**Data set of crystals that contain silver with band gap and effective hole mass**

With PW91 in GPAW, the band gap and effective hole mass were calculated for 8 crystals that contain silver. The table collects the results. The geometries come from an earlier relaxation with PBE.

| crystal | structure | band gap (eV) | hole mass (mₑ) |
|---|---|---|---|
| CuAgBr2 | P3m1 | 0.4 | 0.5 |
| Cu3AgBr4 | P-43m | 0.4 | 0.5 |
| CuAg3Br4 | P-43m | 0.5 | 0.6 |
| Ag4SeS | Amm2 | 0.7 | 0.4 |
| LiAg3Br2Cl2 | P4mm | 0.8 | 0.6 |
| AgHgAsS3 | Cc | 1.2 | 1.1 |
| RbAgSe | I4/mmm | 1.5 | 1.1 |
| RbAgS | I4/mmm | 1.7 | 1.4 |

Sorting by effective hole mass brings out a trend: the band gap is mostly larger where the effective hole mass is larger, even if not in every case. For CuAgBr2 and Ag4SeS the tendency is reversed: effective hole mass 0.5 mₑ against 0.4 mₑ, band gap 0.4 eV against 0.7 eV, so CuAgBr2 has the larger effective hole mass but the smaller band gap. A mean effective hole mass of 0.6 mₑ is found for the 4 crystals that contain bromine, and one of 1.0 mₑ for all others.